Listed below are 10 crystals that contain oxygen. For each, the band gap, density and mean nearest-neighbour distance were obtained by calculation with r2SCAN+D3(BJ) in the unnamed code.

| crystal | band gap (eV) | density (g/cm³) | mean nearest-neighbour distance (Å) |
|---|---|---|---|
| Nb2S3O (Pm) | 0.0 | 4.46 | 2.26 |
| ScAgO2 (P4/mmm) | 0.0 | 5.53 | 2.17 |
| Zr3TiO8 (Pm-3m) | 2.1 | 5.94 | 2.14 |
| Zr2HfWO8 (P-4m2) | 0.0 | 8.66 | 2.07 |
| BaSrTi2O6 (Cm) | 2.4 | 5.62 | 2.07 |
| MgZn2O3 (P3m1) | 1.8 | 4.81 | 1.96 |
| GaInCuO4 (R3m) | 0.0 | 6.47 | 1.96 |
| NbAlO4 (C2/m) | 4.0 | 4.36 | 1.86 |
| Al3GaO6 (R-3) | 5.8 | 4.47 | 1.85 |
| Li2Nb4O11 (C2/m) | 3.2 | 4.18 | 1.83 |

Crystals with a larger band gap tend to have a smaller mean nearest-neighbour distance. The tendency does not hold for Zr3TiO8 and GaInCuO4. With a band gap of 2.1 eV, Zr3TiO8 exceeds GaInCuO4 (0.0 eV), but the mean nearest-neighbour distance of Zr3TiO8, 2.14 Å, is larger than that of GaInCuO4, 1.96 Å. Another case of this kind concerns BaSrTi2O6 and MgZn2O3. Although the band gap of BaSrTi2O6 (2.4 eV) is larger than that of MgZn2O3 (1.8 eV), the mean nearest-neighbour distance of BaSrTi2O6, 2.07 Å, is larger than the 1.96 Å found for MgZn2O3.